# Crystals of space group P6/mmm that contain silicon: calculated lattice parameter a, shear modulus and minimum optical phonon frequency

Using PET-OMat-S in UPET 0.3.1, we computed the lattice parameter a, shear modulus and minimum optical phonon frequency of 11 crystals of space group P6/mmm that contain silicon. The table summarizes what came out.

```
crystal    a (Å)  shear modulus (GPa)  min. optical phonon at Γ (cm⁻¹)
Co6MoSi6  4.8492               135.51                            -73.8
Ni6MoSi6  4.8607               103.00                            -60.3
ThRu3Si2  5.6407               102.54                             13.6
ZrFe6Si6  4.8952                91.34                            134.4
TiFe6Si6  4.8515                89.88                            141.0
HfFe6Si6  4.8819                87.36                            108.5
GdNi2Si3  5.0928                70.19                            120.2
LaNi2Si3  5.2201                54.86                            117.1
LiRu3Si2  5.4010                39.36                           -113.1
LaPd2Si3  5.4043                36.01                             51.7
YMg3Si2   5.7951                33.46                             57.1
```

The table shows an inverse tendency between lattice parameter a and shear modulus. A larger lattice parameter a mostly comes with a lower shear modulus. When ThRu3Si2 and GdNi2Si3 are compared, the tendency is reversed: ThRu3Si2 has the larger lattice parameter a, 5.6407 Å against 5.0928 Å, yet its shear modulus is higher, 102.54 GPa against 70.19 GPa.

In the phonon table, a negative frequency stands for an imaginary one. When such a value appears, the structure is not stable in the form given and should not be treated as a stable result.